This step of the workflow collects the mean nearest-neighbour distance, density and formation energy of 9 crystals of space group Cmmm that contain cobalt, each calculated with PBEsol using SIESTA 5.4.2.

\begin{tabular}{lrrr}
\hline
crystal & mean nearest-neighbour distance (Å) & density (g/cm³) & formation energy (eV/atom) \\
\hline
Fe4Co5Pt & 2.41 & 10.2 & 0.062 \\
LaAl2Co & 2.62 & 5.3 & -0.370 \\
Co2NiSi6 & 2.30 & 5.0 & -0.545 \\
CoPt3Si8 & 2.38 & 7.9 & -0.496 \\
CoPd3Si8 & 2.37 & 5.6 & -0.334 \\
ZnCd2Co6Si3 & 2.41 & 8.5 & -0.328 \\
Zn2CdCo6Si3 & 2.38 & 8.3 & -0.388 \\
Fe4Co5Pd & 2.41 & 9.1 & 0.059 \\
Fe4Co5Ni & 2.41 & 8.8 & 0.021 \\
\hline
\end{tabular}

As a general tendency, the density and the formation energy rise together: crystals whose density is higher usually have a higher formation energy. One exception is CoPt3Si8 compared with LaAl2Co: its density is higher, 7.9 g/cm³ against 5.3 g/cm³, but its formation energy of −0.496 eV/atom is lower than the −0.370 eV/atom of LaAl2Co. The density ranges from 5.0 g/cm³ for Co2NiSi6 to 10.2 g/cm³ for Fe4Co5Pt.